This table contains substitution energy and change in volume per atom of 7 indium-doped crystals, computed at the PET-OMAD-S level with UPET.

| crystal | crystal structure | defect | substitution energy (eV) | change in volume (%) |
|---|---|---|---|---|
| WSiC2 | P6_3mc | In-doped, cell of 32 atoms | 2.61 | 3.091 |
| ZnO | zinc blende | In-doped, cell of 32 atoms | 0.70 | 2.533 |
| MgAl2 | I4_1/amd | In-doped, +1.5% biaxial strain in the (001) plane, cell of 24 atoms | 0.24 | 1.589 |
| SiGe | I2_12_12_1 | In-doped, cell of 32 atoms | 0.88 | 1.824 |
| Si | I4_1/amd | In-doped, cell of 48 atoms | 0.79 | 1.593 |
| ScGaCu2O4 | P-3m1 | In-doped, cell of 32 atoms | 0.71 | 2.819 |
| ZnCdHg2Te4 | I-4 | In-doped, cell of 32 atoms | 0.19 | 0.541 |

Where the change in volume per atom is larger, the substitution energy is usually higher too. One exception is given by In-doped ZnO and In-doped Si, with values of change in volume per atom of 2.533 % and 1.593 % and values of substitution energy of 0.70 eV and 0.79 eV. Here the crystal with the larger change in volume per atom, In-doped ZnO, has the lower substitution energy. The mean substitution energy is 1.43 eV for the 3 crystals that contain silicon and 0.46 eV for all others. Neutral defects are assumed throughout, with energies for atoms exchanged with the pure elements.